## Crystals that contain carbon: mean nearest-neighbour distance and density

The table holds calculated mean nearest-neighbour distance and density. It covers 9 crystals that contain carbon. The calculations used r2SCAN in VASP. Mean atomic mass comes from the chemical formula alone, not from the calculations.

\begin{tabular}{lrrr}
\hline
crystal & mean nearest-neighbour distance (Å) & density (g/cm³) & mean atomic mass (u) \\
\hline
Sr2CaMgC4O12 (Pm) & 1.5075 & 3.40 & 23.98 \\
TiMoSiC3 (P3m1) & 1.9514 & 4.75 & 34.66 \\
Ti5AlRuC3 (R3m) & 2.2367 & 5.30 & 40.34 \\
TiMoC (I-4m2) & 2.0401 & 6.66 & 51.94 \\
InC (wurtzite) & 2.2010 & 6.22 & 63.42 \\
Hf3Nb3CN5 (P4mm) & 2.1973 & 10.86 & 74.69 \\
Ta2NbPC2 (Pm) & 2.1982 & 10.13 & 84.97 \\
ZrTa2MoC2 (P3m1) & 2.1923 & 11.22 & 95.52 \\
Ta4Nb2C3 (Cm) & 2.1814 & 12.55 & 105.07 \\
\hline
\end{tabular}

In most cases a higher density goes with a higher mean atomic mass. This is a tendency, not a law. Not every pair fits. For TiMoC the density is 6.66 g/cm³ and the mean atomic mass is 51.94 u. For InC they are 6.22 g/cm³ and 63.42 u. The mean atomic mass of TiMoC is lower, although its density is higher. Heavier atoms raise density. Larger volume per atom lowers it. In InC the second effect wins: its volume per atom is 16.93 Å³, while that of TiMoC is 12.95 Å³. So InC is less dense.